# Crystals of the NiAs type: calculated density of states near the Fermi level and lattice parameter c

The table below lists the calculated density of states near the Fermi level and lattice parameter c of 8 crystals of the NiAs type. All values were obtained with optB88-vdW in SIESTA.

| crystal | DOS within 0.2 eV of the Fermi level (states/eV per atom) | c (Å) |
|---|---|---|
| ZrN | 0.3 | 5.527 |
| NbN | 0.2 | 5.614 |
| MoN | 0.5 | 5.708 |
| ScS | 0.6 | 6.398 |
| ScSe | 0.7 | 6.640 |
| ScTe | 0.8 | 6.904 |
| HgTe | 0.4 | 7.335 |
| KS | 1.2 | 9.195 |

The lattice parameter c and the density of states near the Fermi level largely move together, so a larger lattice parameter c mostly comes with a higher density of states near the Fermi level. The trend does not hold for HgTe and ScS. Although the lattice parameter c of HgTe, 7.335 Å, is larger than that of ScS, 6.398 Å, its density of states near the Fermi level is lower, at 0.4 states/eV per atom against 0.6 states/eV per atom.